## Maximum atomic spin moment and gap between filled and empty levels across point defects in crystals that contain lithium

For 10 point defects in crystals that contain lithium, the maximum atomic spin moment and gap between filled and empty levels were computed at the LDA level with SIESTA. The table gives the results. The crystal structures had been relaxed with PBEsol before these calculations.

```
crystal    crystal structure                                                                defect  max. spin moment of an atom (μB)  gap between filled and empty levels (eV)
LiF                rock salt                                          Li vacancy, cell of 53 atoms                               0.1                                      0.00
Li8TiO6               P6_3cm                                      F interstitial, cell of 31 atoms                               0.5                                      1.00
Li3TaO4                 C2/c                                             P-doped, cell of 32 atoms                               0.6                                      0.00
LiH                     R-3m  H vacancy, −2.4% biaxial strain in the (111) plane, cell of 53 atoms                               0.1                                      0.31
BaSrLi2F6             P4/mmm                                                              12.5% Cd                               0.3                                      0.13
LiNbO3                   R3c                                          Li vacancy, cell of 39 atoms                               0.1                                      0.00
Li2S            antifluorite                                      H interstitial, cell of 49 atoms                               0.4                                      0.62
Li2TaNbO6                 R3                                          Nb vacancy, cell of 39 atoms                               0.9                                      0.00
Li3N                  P6/mmm                            Li vacancy (2-fold site), cell of 31 atoms                               0.4                                      0.00
BaLiP                  P-62m                                            Ge-doped, cell of 27 atoms                               0.3                                      0.00
```

Across the table, the gap between filled and empty levels and the maximum atomic spin moment vary without a clear connection. The mean maximum atomic spin moment is 0.5 μB for the 4 crystals that contain oxygen and 0.3 μB for the remaining ones.